Band gap, work function, mean nearest-neighbour distance and surface energy of films that contain arsenic

The band gap, work function, mean nearest-neighbour distance and surface energy listed here for 7 films that contain arsenic are calculated values (LDA, GPAW).

| crystal | crystal structure | film | band gap (eV) | work function (eV) | mean nearest-neighbour distance (Å) | surface energy (J/m²) |
|---|---|---|---|---|---|---|
| GaBSbAs(11-20) | R3m | 5.7 Å | 0.0 | 5.172 | 2.1776 | 0.965 |
| ZnGeAs2(110) | I-42d | 5.9 Å | 0.0 | 5.197 | 2.3906 | 0.832 |
| Ga2InAs3(010) | Imm2 | 6.1 Å | 0.0 | 5.168 | 2.4641 | 0.787 |
| NbMoAs2(100) | Imm2 | 5.0 Å | 0.0 | 4.722 | 2.4829 | 1.910 |
| B2SbAs(11-20) | R3m | 5.3 Å | 0.0 | 5.486 | 2.0673 | 1.544 |
| BeGeAs2(11-20) | R3m | 5.7 Å | 0.0 | 5.525 | 2.2547 | 0.961 |
| NbAs2(100) | C2/m | 16.2 Å | 0.0 | 4.881 | 2.5866 | 1.783 |

A larger mean nearest-neighbour distance generally goes with a smaller work function here, though not in every case. An exception: ZnGeAs2(110) has a larger mean nearest-neighbour distance than GaBSbAs(11-20) (2.3906 Å against 2.1776 Å), yet its work function is larger (5.197 eV against 5.172 eV). The largest mean nearest-neighbour distance belongs to NbAs2(100), at 2.5866 Å, and the smallest mean nearest-neighbour distance to B2SbAs(11-20), at 2.0673 Å.